Table of band gap, surface energy and mean nearest-neighbour distance for films that contain selenium

Each of the 11 films that contain selenium in the table was calculated with PBEsol in Quantum ESPRESSO 7.5, and the columns give the band gap, surface energy and mean nearest-neighbour distance that came out.

```
crystal            crystal structure    film  band gap (eV)  surface energy (J/m²)  mean nearest-neighbour distance (Å)
LaSe(110)                  rock salt  12.8 Å           0.00                   0.98                               2.9593
CaSe(110)                  rock salt   6.3 Å           1.17                   0.94                               2.8862
Pb4TeSe2S(100)                  C2/m   7.1 Å           0.21                   0.65                               2.8358
PbSe(001)                  rock salt   6.1 Å           1.13                   0.20                               2.7941
Sn5Se4S(11-20)                  R-3m   6.3 Å           0.00                   0.54                               2.7304
Ge5Te2Se2S(11-20)                R3m   4.0 Å           0.77                   0.26                               2.5703
MgSe(110)                zinc blende   4.2 Å           3.10                   0.44                               2.4969
MgZn2Se3(010)                   Imm2   6.1 Å           2.08                   0.43                               2.4147
InCuSe2(110)                   I-42d   8.2 Å           0.66                   0.41                               2.4004
ZnSe(110)                zinc blende   8.0 Å           1.90                   0.41                               2.3917
InAgSeS(11-20)                   R3m   3.8 Å           2.53                   0.22                               2.3680
```

Among these crystals, PbSe(001) has the lowest surface energy, 0.20 J/m², while LaSe(110) has the highest surface energy, 0.98 J/m². Most crystals with a higher surface energy also show a larger mean nearest-neighbour distance, but this holds as a tendency rather than a rule. Compare MgZn2Se3(010) with PbSe(001). Although MgZn2Se3(010) has a higher surface energy (0.43 J/m² versus 0.20 J/m²), its mean nearest-neighbour distance is smaller (2.4147 Å versus 2.7941 Å).